## Films with (110) faces compared by electron affinity, band gap and ionisation energy

This table covers 13 films with (110) faces. Its columns give the electron affinity, band gap and ionisation energy, computed with PBEsol using VASP. One point on the geometry. The structures come from an earlier relaxation with PBE.

```
crystal        crystal structure              film  electron affinity (eV)  band gap (eV)  ionisation energy (eV)
CsCl(110)              rock salt            22.5 Å                    1.29          4.190                   5.479
CsTlBrCl(110)               P4mm             3.4 Å                    1.99          3.276                   5.264
Li3Sb(110)                 Fm-3m            13.9 Å                    2.88          1.036                   3.916
TiC(110)             zinc blende            10.0 Å                    3.43          0.235                   3.667
Sn4PbTe5(110)             I4/mmm             6.4 Å                    3.49          0.650                   4.138
HfSiO4(110)             I4_1/amd             7.0 Å                    3.77          4.107                   7.881
AlCuS2(110)                I-42d             7.5 Å                    3.80          1.774                   5.575
Si(110)                  diamond  15.5 Å, H-capped                    3.84          0.781                   4.621
InP(110)             zinc blende            16.9 Å                    4.36          0.820                   5.180
AlP(110)             zinc blende            15.6 Å                    4.54          1.164                   5.706
BAs(110)             zinc blende            10.2 Å                    4.83          0.348                   5.180
InN(110)             zinc blende            10.7 Å                    4.87          0.392                   5.264
NbBO4(110)              I4_1/amd             6.7 Å                    5.25          2.609                   7.858
```

CsCl(110) has the largest band gap here, 4.190 eV. TiC(110) has the smallest, 0.235 eV. Now compare the ionisation energy with the band gap. Crystals whose ionisation energy is higher mostly have a larger band gap too. This is a tendency, not a strict rule. Not every pair follows this. For InN(110), the ionisation energy is 5.264 eV, above the 3.916 eV of Li3Sb(110). But the band gap of InN(110) is 0.392 eV, which is smaller than the 1.036 eV of Li3Sb(110). The same thing happens with AlP(110) and CsTlBrCl(110). AlP(110) has an ionisation energy of 5.706 eV, and CsTlBrCl(110) has 5.264 eV. That gives AlP(110) the higher ionisation energy. But in band gap it is 1.164 eV against 3.276 eV, so AlP(110)'s band gap is smaller. Take CsTlBrCl(110) and InP(110). The ionisation energy barely differs, 5.264 eV versus 5.180 eV. The band gap does differ, 3.276 eV versus 0.820 eV.